# Crystals that contain iridium: calculated mean nearest-neighbour distance and density

This table reports calculated mean nearest-neighbour distance and density for 13 crystals that contain iridium. The calculations used WC in Quantum ESPRESSO 7.5. The column for mean atomic mass is derived from the formula and does not depend on the calculations.

```
crystal	structure	mean nearest-neighbour distance (Å)	density (g/cm³)	mean atomic mass (u)
IrO2	rutile	1.96	11.70	75
ZnIr2B2	I4/mmm	2.22	14.20	94
PdIrGe	P4/nmm	2.41	13.32	124
IrSi2	fluorite	2.46	8.96	83
VIrSi	half-Heusler	2.47	9.72	90
Ti3Ir	Pm-3n	2.55	9.12	84
NiIrRu2	P3m1	2.57	14.47	113
AlIr	CsCl type	2.59	13.57	110
AlCoAgIr	F-43m	2.62	11.63	97
IrTe2	CdI2 type	2.67	10.27	149
Pt3Ir	P4/mmm	2.73	21.67	194
TaIr3	Cu3Au type	2.75	21.33	189
IrPb	NiAs type	2.77	15.95	200
```

Across the table, mean atomic mass and mean nearest-neighbour distance tend to increase together: crystals with a higher mean atomic mass mostly have a larger mean nearest-neighbour distance. PdIrGe and Ti3Ir depart from this tendency. PdIrGe has the higher mean atomic mass (124 u against 84 u), yet its mean nearest-neighbour distance (2.41 Å) is smaller than that of Ti3Ir (2.55 Å). Another exception is found in ZnIr2B2 relative to IrSi2: the mean atomic mass is higher for ZnIr2B2 (94 u versus 83 u), whereas the mean nearest-neighbour distance is smaller for ZnIr2B2 (2.22 Å versus 2.46 Å). The smallest mean nearest-neighbour distance in the table is that of IrO2 (1.96 Å), and the largest mean nearest-neighbour distance is that of IrPb (2.77 Å).